For 9 crystals of space group P2_1/c, the mean nearest-neighbour distance and band gap were calculated with PBEsol in GPAW. The results are given in the following table.

| crystal | mean nearest-neighbour distance (Å) | band gap (eV) |
|---|---|---|
| SrGa2As2 | 2.62 | 0.9 |
| LiScTe4 | 2.81 | 0.0 |
| CrF2 | 1.97 | 0.7 |
| ScOF | 2.08 | 4.5 |
| TaSeN | 2.22 | 0.0 |
| BiPO4 | 1.69 | 3.8 |
| WTeO6 | 1.90 | 1.8 |
| Al9Pt2 | 2.56 | 0.0 |
| PdPtTe4 | 2.70 | 0.0 |

Averaged over the 3 crystals that contain oxygen, the band gap is 3.4 eV. For the others, the average is 0.3 eV. A tendency is apparent: where the band gap is larger, the mean nearest-neighbour distance is usually smaller. One exception is SrGa2As2, compared with TaSeN. Although the band gap of SrGa2As2 is larger (0.9 eV against 0.0 eV), its mean nearest-neighbour distance (2.62 Å) is larger than that of TaSeN (2.22 Å). A further exception concerns ScOF and WTeO6: ScOF has the larger band gap (4.5 eV against 1.8 eV), yet its mean nearest-neighbour distance (2.08 Å) is larger than that of WTeO6 (1.90 Å).